We calculated the minimum direct gaps of 17 crystals of four elements with LDA. The calculations used GPAW. The table gives the results. Before these calculations, all structures had been relaxed with PBEsol. Unlike the other columns, the mean atomic mass needs no calculation. The formula gives it.

| crystal | mean atomic mass (u) | minimum direct gap (eV) |
|---|---|---|
| MgCd5Te3Se3 (P3m1) | 100.5 | 0.2 |
| Mg3HgTe3S (P3m1) | 86.0 | 0.5 |
| YInSeS (R3m) | 78.7 | 1.7 |
| Ag6BiPS6 (R3) | 77.1 | 1.4 |
| AlGaIn6P8 (Pm) | 64.6 | 0.6 |
| Ba2TiSnO6 (P4mm) | 53.7 | 3.1 |
| Lu2NbVO8 (C2) | 51.8 | 2.6 |
| In2CdGeO6 (R3) | 51.1 | 1.1 |
| AlSnBrN2 (I-4m2) | 50.7 | 0.3 |
| KLiTa2O6 (R32) | 50.4 | 2.5 |
| Y2ScInN4 (C2/m) | 49.2 | 1.4 |
| YScInN3 (P3m1) | 48.5 | 2.0 |
| LuSc2AlO6 (P-6m2) | 38.8 | 3.5 |
| CsSbP2O8 (P-3) | 37.1 | 3.3 |
| Mg3Zn2GeO6 (P1) | 31.0 | 2.0 |
| YSc3Al2N6 (Cm) | 30.1 | 2.5 |
| CaZnC2O6 (R-3) | 22.5 | 4.9 |

CaZnC2O6 has the largest minimum direct gap, 4.9 eV. MgCd5Te3Se3 has the smallest minimum direct gap, 0.2 eV. The minimum direct gap largely runs against the mean atomic mass. Crystals with a higher mean atomic mass mostly show a smaller minimum direct gap. An exception is YInSeS. Its mean atomic mass of 78.7 u is higher than the 50.7 u of AlSnBrN2. Its minimum direct gap of 1.7 eV is larger than the 0.3 eV of AlSnBrN2. On average, the minimum direct gap is 2.9 eV for the 8 crystals that contain oxygen. For the rest, it is 1.2 eV. AlSnBrN2 and KLiTa2O6 have nearly the same mean atomic mass, 50.7 u and 50.4 u. Their minimum direct gaps differ clearly: 0.3 eV and 2.5 eV.